The table lists 8 point defects in crystals that contain chromium with their substitution energy, distance to the site's neighbours, density of states near the Fermi level and change in volume per atom. I calculated all values with PBEsol in the unnamed code.

| crystal | crystal structure | defect | substitution energy (eV) | mean distance to neighbours (Å) | DOS within 0.4 eV of the Fermi level (states/eV per atom) | change in volume (%) |
|---|---|---|---|---|---|---|
| Cr3Si | Pm-3n | As-doped, cell of 32 atoms | 0.945 | 2.5194 | 0.69 | 0.458 |
| Cr2CuS4 | spinel | Pt-doped, cell of 28 atoms | 0.815 | 2.3815 | 0.35 | 0.875 |
| NbCr2 | cubic Laves | Fe-doped, cell of 24 atoms | -0.093 | 2.4266 | 1.21 | -0.587 |
| Cr23C6 | Fm-3m | V-doped, cell of 29 atoms | -0.219 | 2.5381 | 0.84 | 0.431 |
| Cr3Ge2 | P-6m2 | Si-doped, cell of 30 atoms | -0.459 | 2.2914 | 0.78 | -0.481 |
| CrRh3 | Cu3Au type | Fe-doped, cell of 32 atoms | 0.225 | 2.6561 | 0.99 | -0.068 |
| TaCr3CN3 | P3m1 | Si-doped, cell of 32 atoms | 2.519 | 2.3073 | 0.49 | 3.333 |
| CrIr3 | Cu3Au type | Ti-doped, cell of 32 atoms | -1.824 | 2.7000 | 0.76 | 0.564 |

For density of states near the Fermi level, the range runs from 0.35 states/eV per atom for Pt-doped Cr2CuS4 up to 1.21 states/eV per atom for Fe-doped NbCr2. The density of states near the Fermi level and the change in volume per atom tend to move in opposite directions in this table. Compare V-doped Cr23C6 with Si-doped Cr3Ge2: V-doped Cr23C6 has the higher density of states near the Fermi level (0.84 states/eV per atom versus 0.78 states/eV per atom), but a change in volume per atom (0.431 %) that is larger than that of Si-doped Cr3Ge2 (-0.481 %).